This table gives net spin moments per atom for 8 crystals of space group P-3m1. They were computed in PySCF 2.15.1 at the LDA level. Structures used here come from an earlier relaxation with PBEsol. Unlike the other columns, the mean atomic mass follows directly from each formula.

```
crystal   net moment per atom (μB)  mean atomic mass (u)
NiPd                          0.50                 82.56
GdY2N3                        1.17                 62.85
Nd2TeS2                       1.21                 96.04
Zn2Fe3Au                      1.25                 82.54
FePd                          1.59                 81.13
Zn2Cr3Au                      1.76                 80.62
Mn3Zn2Au                      1.80                 82.09
Sm2TeS2                       2.07                 98.49
```

Sm2TeS2 has the largest net spin moment per atom, 2.07 μB, while NiPd has the smallest, 0.50 μB. Here the net spin moment per atom shows no consistent relation to the mean atomic mass. At nearly equal mean atomic mass, 82.56 u for NiPd and 82.54 u for Zn2Fe3Au, the two crystals differ clearly in net spin moment per atom, with 0.50 μB and 1.25 μB.